Films with (001) faces: work function, maximum atomic spin moment and mean nearest-neighbour distance

The table lists the work function, maximum atomic spin moment and mean nearest-neighbour distance of 11 films with (001) faces. All values were calculated with PBE in GPAW.

```
crystal	crystal structure	film	work function (eV)	max. spin moment of an atom (μB)	mean nearest-neighbour distance (Å)
MnGaGe(001)	P4/nmm	11.7 Å	4.7	2.195	2.601
V4GaS8(001)	F-43m	14.6 Å	5.1	1.353	2.307
MnP(001)	Pnma	11.7 Å	4.9	2.268	2.277
Mn3P2Te(001)	–	9 Å, Te at the surface	4.3	2.454	2.340
MnB(001)	Pnma	8.2 Å	4.8	2.329	1.938
Fe5Ru2(001)	–	10 Å, Ru at the surface	4.6	2.492	2.475
Cr3Fe2B5(001)	–	7 Å, Fe at the surface	4.7	1.822	1.941
Fe2Ni(001)	I4/mmm	22.2 Å	4.6	2.786	2.497
BaSrMnO4(001)	–	12 Å, Ba at the surface	2.4	2.617	2.130
Sr2FeO4(001)	–	12 Å, Sr at the surface	2.5	2.795	2.109
LaMnSi2(001)	Cmcm	8.1 Å	3.6	2.866	2.545
```

In most cases, where the maximum atomic spin moment is larger, the work function is smaller. Compare MnP(001) and Cr3Fe2B5(001). MnP(001) has the larger maximum atomic spin moment, 2.268 μB against 1.822 μB. Its work function, 4.9 eV, is still larger than the 4.7 eV of Cr3Fe2B5(001). Fe2Ni(001) and Sr2FeO4(001) have nearly the same maximum atomic spin moment, 2.786 μB and 2.795 μB. Their work function differs clearly: 4.6 eV against 2.5 eV. The maximum atomic spin moment spans from 1.353 μB for V4GaS8(001) to 2.866 μB for LaMnSi2(001).